**Band gap, effective electron mass and maximum zone-centre phonon frequency without LO shift in a set of crystals of space group P3m1**

Here I have collected band gap, effective electron mass and maximum zone-centre phonon frequency without LO shift for 16 crystals of space group P3m1. All values were calculated with r2SCAN, using VASP.

| crystal | band gap (eV) | electron mass (mₑ) | max. phonon at Γ, no LO shift (cm⁻¹) |
|---|---|---|---|
| ScAl2GaN4 | 3.3 | 0.922 | 796.90 |
| YAl2GaN4 | 2.3 | 0.249 | 812.59 |
| AlGa3P4 | 1.8 | 0.297 | 451.31 |
| MgBeCd2Te4 | 1.7 | 0.149 | 454.10 |
| CaMg2AsP | 1.7 | 0.402 | 312.03 |
| SrMg2AsP | 1.7 | 0.388 | 302.17 |
| Al3AsP2 | 1.7 | 0.324 | 443.82 |
| AlGa2As2P | 1.5 | 0.094 | 415.87 |
| AlGa2As3 | 1.2 | 0.076 | 370.83 |
| Cd3SeS2 | 1.2 | 0.131 | 292.22 |
| SrAlGeH | 1.0 | 0.279 | 1307.14 |
| Cd3HgS4 | 0.9 | 0.114 | 294.39 |
| GaBPN | 0.7 | 0.236 | 869.57 |
| YScAlN3 | 0.7 | 0.311 | 681.25 |
| Al3P2N | 0.6 | 0.213 | 691.88 |
| MgBeHg2Te4 | 0.6 | 0.073 | 450.71 |

The maximum zone-centre phonon frequency without LO shift is highest for SrAlGeH, with 1307.14 cm⁻¹, and lowest for Cd3SeS2, with 292.22 cm⁻¹. Across these crystals, the effective electron mass does not follow the maximum zone-centre phonon frequency without LO shift in any obvious way.

The mean maximum zone-centre phonon frequency without LO shift is 770.44 cm⁻¹ for the 5 crystals that contain nitrogen and 463.14 cm⁻¹ for the rest. The maximum zone-centre phonon frequency without LO shift hardly separates ScAl2GaN4 (796.90 cm⁻¹) from YAl2GaN4 (812.59 cm⁻¹), while the effective electron mass does: 0.922 mₑ compared with 0.249 mₑ.